Computed longitudinal speed of sound, Poisson's ratio and Debye temperature of selected crystals that contain phosphorus

The table below gives the longitudinal speed of sound, Poisson's ratio and Debye temperature of 10 crystals that contain phosphorus, calculated with PET-OMat-S+D3(BJ) in UPET.

```
crystal          structure  longitudinal speed of sound (km/s)  Poisson's ratio  elastic Debye temperature (K)
BP             zinc blende                               10.99           0.1339                           1037
B2PN                    Cm                               10.55           0.2612                            937
Al5B2P7               Imm2                                8.45           0.2541                            619
Al7Sb3As3P              P1                                5.42           0.2717                            345
Ga4InAs2P3              P1                                5.12           0.2635                            342
Cd2GeSnP4             Aem2                                4.73           0.2911                            297
CdAsP           I2_12_12_1                                3.73           0.2694                            243
In4SbAs2P            P-42m                                3.96           0.2947                            230
Al3In3Bi3As2P           Cm                                3.75           0.2882                            219
Sr2P2CCl2             C2/m                                3.90           0.3931                            185
```

The Debye temperature is highest for BP and lowest for Sr2P2CCl2, with values of 1037 K and 185 K. In most cases, a crystal whose Debye temperature is higher also has a higher longitudinal speed of sound. The trend does not hold for CdAsP and Sr2P2CCl2. Although CdAsP has a higher Debye temperature (243 K versus 185 K), its longitudinal speed of sound is lower, at 3.73 km/s compared with 3.90 km/s. The 3 crystals that contain boron have a mean Debye temperature of 864 K, while the others have a mean of 266 K.

Whether every crystal here can be made is beyond what these calculations show. Some of them exist only on paper.